Formation energy, band gap and volume per atom across crystals of space group R-3m

For 8 crystals of space group R-3m, I ran PBEsol calculations in GPAW 26.7.0 and collected the formation energy, band gap and volume per atom in the table below.

| crystal | formation energy (eV/atom) | band gap (eV) | volume per atom (Å³) |
|---|---|---|---|
| FeNiAs4 | -0.120 | 0.0 | 15.659 |
| HfTiO4 | -3.158 | 1.5 | 9.939 |
| NaBiS2 | -0.784 | 1.4 | 23.429 |
| KNa4AgSb2 | -0.373 | 0.6 | 29.031 |
| Ca4Li2CdAg | -0.167 | 0.0 | 26.877 |
| K4TaInCl12 | -1.655 | 1.7 | 27.999 |
| K4ZnP2 | -0.382 | 1.0 | 33.007 |
| MoB2 | -0.491 | 0.0 | 9.003 |

There is a tendency for the band gap to be smaller where the formation energy is higher. Compare KNa4AgSb2 with MoB2: at -0.373 eV/atom against -0.491 eV/atom, the formation energy of KNa4AgSb2 is higher, while its band gap of 0.6 eV is larger than the 0.0 eV of MoB2.